Below are the elastic constant C44, formation energy, Poisson's ratio and shear modulus of 14 crystals that contain carbon, as calculated using MACE-MPA-0 in MACE 0.3.16.

| crystal | C44 (GPa) | formation energy (eV/atom) | Poisson's ratio | shear modulus (GPa) |
|---|---|---|---|---|
| TiTaNbC3 (P3m1) | 230.6 | -0.7261 | 0.2363 | 204 |
| HfWC2 (P4/mmm) | 163.7 | -0.4158 | 0.2582 | 196 |
| CrC (WC type) | 101.9 | 0.0539 | 0.3114 | 126 |
| Hf6AlSiC4 (P-6m2) | 124.3 | -0.8690 | 0.2316 | 123 |
| Zr6AlSiC4 (P-6m2) | 121.3 | -0.7811 | 0.2300 | 115 |
| ZrHfSiC (P4/mmm) | 68.5 | -0.3427 | 0.2401 | 96 |
| TiMoSiC (P6_3mc) | 108.2 | -0.5345 | 0.2584 | 96 |
| NbAlC2 (P4/mmm) | 77.8 | 0.0233 | 0.3104 | 96 |
| Ti3InC (Pm-3m) | 84.7 | -0.5523 | 0.2413 | 77 |
| Y2CO (R-3m) | 67.3 | -1.8244 | 0.2436 | 76 |
| Ti3AuC (Pm-3m) | 63.7 | -0.6145 | 0.3178 | 73 |
| V4GeSnC4 (P3m1) | 34.2 | 0.1424 | 0.3927 | 31 |
| K2SrC2O6 (R-3m) | 13.3 | -2.1759 | 0.2867 | 20 |
| PtSnPbC (P3m1) | 7.6 | 0.4909 | 0.3795 | 17 |

Crystals whose shear modulus is higher mostly show a higher elastic constant C44 as well. Compare CrC with Zr6AlSiC4: shear modulus 126 GPa against 115 GPa, elastic constant C44 101.9 GPa against 121.3 GPa. Here the higher shear modulus comes with a lower elastic constant C44, contrary to the tendency. For elastic constant C44, the extremes are TiTaNbC3 at 230.6 GPa and PtSnPbC at 7.6 GPa, the former being the highest and the latter the lowest in the table.